The numbers in this table are calculated, not measured: surface energy and density of states near the Fermi level for 13 films with (010) faces that contain tungsten, from r2SCAN runs in GPAW.

| crystal | crystal structure | film | surface energy (J/m²) | DOS within 0.2 eV of the Fermi level (states/eV per atom) |
|---|---|---|---|---|
| ZrWSi2(010) | Pmc2_1 | 5.0 Å | 1.82 | 0.274 |
| Ta2W2Mo(010) | Cm | 9.0 Å | 3.07 | 0.728 |
| WMo(010) | Cmme | 4.5 Å | 3.10 | 0.960 |
| W3MoSi8(010) | Cmmm | 7.8 Å | 2.54 | 0.504 |
| VWSi4(010) | Cmmm | 7.8 Å | 2.38 | 0.581 |
| W2MoSi4Ge2(010) | C2/m | 6.9 Å | 2.17 | 0.660 |
| TaWSi(010) | Ima2 | 12.0 Å | 3.18 | 0.640 |
| AgW3(010) | Immm | 6.6 Å | 2.70 | 0.925 |
| ReW3(010) | Immm | 8.9 Å | 3.38 | 0.874 |
| WMoSi3Ge(010) | Amm2 | 9.1 Å | 2.18 | 0.418 |
| NbW(010) | Cmme | 9.1 Å | 2.83 | 0.790 |
| RuWO4(010) | Cmmm | 10.3 Å | 1.07 | 0.399 |
| NbW3(010) | Cmmm | 9.0 Å | 3.21 | 0.680 |

The density of states near the Fermi level of WMo(010) is highest in the table at 0.960 states/eV per atom, while that of ZrWSi2(010) is lowest at 0.274 states/eV per atom. There is a general tendency for a higher density of states near the Fermi level to come with a higher surface energy. AgW3(010) and TaWSi(010) don't fit this. The density of states near the Fermi level of AgW3(010) is higher (0.925 states/eV per atom vs. 0.640 states/eV per atom), but its surface energy of 2.70 J/m² is lower than the 3.18 J/m² of TaWSi(010). Mean density of states near the Fermi level: 0.513 states/eV per atom for the 6 crystals that contain silicon, 0.765 states/eV per atom for all others.